Maximum atomic spin moment and degree of spin polarisation near the Fermi level in crystals that contain gallium

Below are maximum atomic spin moment and degree of spin polarisation near the Fermi level for 11 crystals that contain gallium. The values come from PBEsol calculations run in FLEUR. Geometries were taken from PBE relaxations done before these calculations. Unlike the other columns, the mean atomic mass needs no calculation. The formula fixes it.

```
crystal             max. spin moment of an atom (μB)  degree of spin polarisation (%)  mean atomic mass (u)
Mn6GaGe (P4/mmm)                                1.93                               33                  59.0
MnGaCo2 (Heusler)                               2.68                               68                  60.6
Mn3GaFe3Bi (P-6m2)                              2.07                               14                  76.4
Mn3Ga (P6_3/mmc)                                1.17                               58                  58.6
GaFe3N (Pm-3m)                                  1.70                               14                  50.3
Mn3Ga (Pm-3n)                                   0.33                               29                  58.6
Mn2GaAg4Si (R-3m)                               3.95                               15                  79.9
GaNi3 (Cu3Au type)                              0.21                               32                  61.5
V2GaAg4Si (R-3m)                                2.20                               66                  78.9
GaFeNiPt (F-43m)                                2.98                               54                  94.8
MnGa (P4/mmm)                                   2.53                               29                  62.3
```

Here the maximum atomic spin moment varies without a clear connection to the degree of spin polarisation near the Fermi level.